Single layers: minimum direct gap, ionisation energy and electron affinity

This screening covers 14 single layers. For each crystal, the minimum direct gap, ionisation energy and electron affinity were computed at the LDA level using ABINIT 10.8.3. All calculations start from structures that PBE+D3(BJ) had already relaxed.

| crystal | minimum direct gap (eV) | ionisation energy (eV) | electron affinity (eV) |
|---|---|---|---|
| GaS | 2.43 | 6.4 | 4.127 |
| BiSbBr6 | 2.58 | 7.0 | 4.559 |
| WO2 | 1.85 | 6.8 | 5.364 |
| InSe | 1.54 | 6.2 | 4.763 |
| GaSe | 1.98 | 6.1 | 4.209 |
| WSe2 | 1.66 | 5.4 | 3.745 |
| GeS2 | 1.48 | 5.7 | 4.501 |
| PtO2 | 2.04 | 7.3 | 5.710 |
| WMo2S6 | 1.71 | 6.1 | 4.372 |
| WMoS4 | 1.78 | 6.0 | 4.266 |
| WS2 | 1.90 | 5.9 | 4.031 |
| MoS2 | 1.78 | 6.2 | 4.376 |
| WMoO4 | 1.71 | 6.9 | 5.748 |
| SnS2 | 1.66 | 6.9 | 5.540 |

There is a tendency for ionisation energy and electron affinity to move in the same direction. Crystals with a higher ionisation energy mostly show a larger electron affinity. The trend does not hold for GaS and GeS2. GaS has a higher ionisation energy than GeS2 (6.4 eV and 5.7 eV). Its electron affinity of 4.127 eV is still smaller than the 4.501 eV of GeS2. The 3 crystals that contain oxygen have a mean ionisation energy of 7.0 eV. For the others, the mean is 6.2 eV. Of all crystals listed, PtO2 has the highest ionisation energy (7.3 eV). WSe2 has the lowest ionisation energy (5.4 eV).